Computed band gap and ionisation energy of selected sheets that contain indium

The table lists the band gap and ionisation energy of 6 sheets that contain indium, calculated with PBE+D3 in VASP. Before these calculations, each structure was relaxed with PBE+D3(BJ).

```
crystal                       form  band gap (eV)  ionisation energy (eV)
InCuP2Se6                 2 layers           0.81                   5.647
InSe       turned 180°, Se over In           1.11                   5.663
In3Se2S                   2 layers           1.17                   5.745
InTe       turned 180°, Te over Te           1.26                   5.184
GaInSeS               single layer           1.36                   5.831
LiInI2Br2                 2 layers           1.57                   6.653
```

Where the band gap is larger, the ionisation energy is usually higher too. Compare InTe and InSe: band gap 1.26 eV against 1.11 eV, ionisation energy 5.184 eV against 5.663 eV. Despite the larger band gap, InTe has the lower ionisation energy.